This brief records the density of states near the Fermi level and work function calculated for 13 films with (111) faces. All values came from PBE calculations run in PySCF 2.15.1. The calculations used structures relaxed beforehand with PBEsol.

```
crystal,crystal structure,film,DOS within 0.2 eV of the Fermi level (states/eV per atom),work function (eV)
Pt(111),fcc,6.8 Å,2.195,5.823
Mo(111),bcc,7.2 Å,0.931,4.180
In4Au3Si2(111),–,"11 Å, Si at the surface",0.322,4.719
Li2ZnCd(111),–,"8 Å, Zn at the surface",0.455,2.670
In2Au(111),–,"11 Å, In at the surface",0.435,3.992
Ir(111),fcc,13.3 Å,1.054,2.042
W(111),bcc,3.6 Å,1.714,4.151
Ag(111),fcc,9.4 Å,0.288,4.464
Al2In4Au3(111),–,"11 Å, Al at the surface",0.384,4.205
Al3Rh(111),Cu3Au type,8.9 Å,0.399,4.417
Ta(111),bcc,4.7 Å,0.964,3.769
In2Pt3Sn4(111),–,"11 Å, In at the surface",0.446,4.127
Zr(111),fcc,7.7 Å,1.691,4.526
```

Across the entries, the work function and the density of states near the Fermi level varied without a clear pattern between them. For Ag(111) the work function was 4.464 eV and the density of states near the Fermi level 0.288 states/eV per atom. For Zr(111) the work function was close, at 4.526 eV, but the density of states near the Fermi level was 1.691 states/eV per atom.